## Volume per atom, longitudinal speed of sound and linear thermal expansion coefficient at 300 K of crystals that contain scandium

The table below gives calculated values of the volume per atom, longitudinal speed of sound and linear thermal expansion coefficient at 300 K for 10 crystals that contain scandium. All calculations used PBEsol as implemented in VASP.

| crystal | structure | volume per atom (Å³) | longitudinal speed of sound (km/s) | linear thermal expansion at 300 K (×10⁻⁶/K) |
|---|---|---|---|---|
| NaScS2 | R-3m | 19.7 | 6.130 | 16.33 |
| Sc4Sb3P | Pm-3m | 23.0 | 5.080 | 14.21 |
| Sc3AuPt2 | P-3m1 | 17.8 | 4.158 | 13.60 |
| Sc3TiRu4 | Im-3m | 15.4 | 5.914 | 8.56 |
| ScZr2B6 | R-3m | 10.0 | 10.064 | 4.87 |
| Sc3AlN4 | I4/mmm | 10.6 | 10.134 | 11.36 |
| ScGa3N4 | Cm | 12.1 | 7.128 | 3.65 |
| Sc3GaN4 | Cm | 12.7 | 7.529 | 4.13 |
| KScO2 | R-3m | 13.5 | 7.427 | 12.64 |
| Sc2GaInN4 | R-3m | 11.1 | 7.405 | 9.91 |

At 16.33 ×10⁻⁶/K, the linear thermal expansion coefficient at 300 K of NaScS2 is the largest in the table. That of ScGa3N4, 3.65 ×10⁻⁶/K, is the smallest. Across the table, volume per atom and linear thermal expansion coefficient at 300 K broadly rise together. For Sc3GaN4 and Sc3AlN4, the trend does not hold: the volume per atom is 12.7 Å³ for Sc3GaN4 and 10.6 Å³ for Sc3AlN4, whereas the linear thermal expansion coefficient at 300 K is 4.13 ×10⁻⁶/K and 11.36 ×10⁻⁶/K, respectively, so the linear thermal expansion coefficient at 300 K of Sc3GaN4 is smaller. A further exception is ScGa3N4 compared with ScZr2B6: its volume per atom is larger (12.1 Å³ against 10.0 Å³), yet its linear thermal expansion coefficient at 300 K is smaller (3.65 ×10⁻⁶/K against 4.87 ×10⁻⁶/K). Separating the 3 crystals that contain gallium from the rest gives mean linear thermal expansion coefficients at 300 K of 5.90 ×10⁻⁶/K and 11.65 ×10⁻⁶/K, respectively.